Listed here are 10 point defects in crystals that contain zinc together with their maximum shift of a host atom and defect formation energy, each obtained from a PET-OMat-S calculation in UPET.

\begin{tabular}{lrrrr}
\hline
crystal & crystal structure & defect & max. shift of a host atom (Å) & defect formation energy (eV) \\
\hline
Zn2SeS & P3m1 & Zn interstitial, cell of 37 atoms & 0.13 & 2.559 \\
MgZnSeS & P3m1 & Mg interstitial, cell of 37 atoms & 2.58 & 0.990 \\
ZnBeTeSe & Pmm2 & Be-on-Te antisite, cell of 32 atoms & 0.67 & 4.144 \\
ZnGeN2 & P3m1 & H interstitial, cell of 37 atoms & 0.24 & 0.311 \\
ZnSiN2 & R3m & Zn vacancy, cell of 27 atoms & 0.13 & 3.443 \\
InGaZnO4 & R3m & Ga vacancy, cell of 27 atoms & 0.39 & 8.184 \\
Zn5CdSeS5 & P3m1 & Zn vacancy (site 1 of 5), cell of 35 atoms & 0.19 & 3.575 \\
Zn3CS & R32 & C interstitial, cell of 31 atoms & 1.54 & 1.877 \\
Zn2CdTe2S & Cm & S vacancy, cell of 35 atoms & 1.00 & 2.689 \\
Mg2ZnO3 & Pmmm & Mg-on-Zn antisite, cell of 48 atoms & 0.03 & -2.808 \\
\hline
\end{tabular}

The maximum shift of a host atom does not follow the defect formation energy in any clear way here. The defect formation energy is highest for the Ga vacancy in InGaZnO4 and lowest for the Mg-on-Zn antisite in Mg2ZnO3, with values of 8.184 eV and -2.808 eV. The energies listed are for neutral defects, where atoms are exchanged with the pure elements.